# Mean nearest-neighbour distance, formation energy and band gap of crystals of space group Amm2, calculated values

Using SIESTA 5.4.2 with revPBE, the mean nearest-neighbour distance, formation energy and band gap were calculated for 6 crystals of space group Amm2, and the results are collected below.

```
crystal    mean nearest-neighbour distance (Å)  formation energy (eV/atom)  band gap (eV)
ZrHfTi6N8                                2.150                       −1.76          0.000
BaCaHf2O6                                2.175                       −3.27          3.750
BaCaZr2O6                                2.168                       −3.21          3.351
CaMgTi4O8                                2.062                       −2.81          0.000
La2YScO6                                 2.224                       −3.40          3.396
Ba2TiSnO6                                2.153                       −2.58          1.473
```

The table shows a tendency for band gap and mean nearest-neighbour distance to increase together: where the band gap is larger, the mean nearest-neighbour distance is mostly larger. The tendency does not hold for BaCaHf2O6 and La2YScO6. Although BaCaHf2O6 has a larger band gap (3.750 eV, against 3.396 eV for La2YScO6), its mean nearest-neighbour distance of 2.175 Å is smaller than the 2.224 Å of La2YScO6. In terms of mean nearest-neighbour distance, La2YScO6 (2.224 Å) and CaMgTi4O8 (2.062 Å) mark the two ends of the range.